This table gives calculated values of the longitudinal speed of sound, Poisson's ratio, band gap and transverse speed of sound for 12 crystals that contain oxygen. All calculations were carried out with PBEsol in the unnamed code.

| crystal | longitudinal speed of sound (km/s) | Poisson's ratio | band gap (eV) | transverse speed of sound (km/s) |
|---|---|---|---|---|
| Ba3HfSn2O9 (P-3m1) | 6.16 | 0.24 | 2.662 | 3.6 |
| NaH3SO5 (Cc) | 4.46 | 0.29 | 5.583 | 2.4 |
| Ca3MgO4 (P4/mmm) | 8.24 | 0.22 | 3.749 | 5.0 |
| Ga2CuO4 (spinel) | 6.31 | 0.38 | 0.000 | 2.7 |
| YCd2BiBr2O4 (Pm) | 3.04 | 0.31 | 2.802 | 1.6 |
| Y2Sc2O (P4/mmm) | 5.49 | 0.24 | 0.000 | 3.2 |
| Li2NbBiO6 (P4/m) | 6.37 | 0.27 | 0.000 | 3.6 |
| BaSrGe2O6 (Fm-3m) | 7.04 | 0.21 | 0.000 | 4.3 |
| TiNi4SiO8 (F-43m) | 7.46 | 0.35 | 0.773 | 3.6 |
| ScGaCu2O4 (P-3m1) | 6.43 | 0.35 | 1.050 | 3.1 |
| Li2NbSbO6 (P4/m) | 7.71 | 0.24 | 1.593 | 4.5 |
| TaNbBi2O8 (P2) | 4.88 | 0.31 | 2.388 | 2.6 |

Knowing the band gap of a crystal in this table tells us little about its longitudinal speed of sound. As is usual for PBEsol, the calculated band gaps are likely to be smaller than measured ones.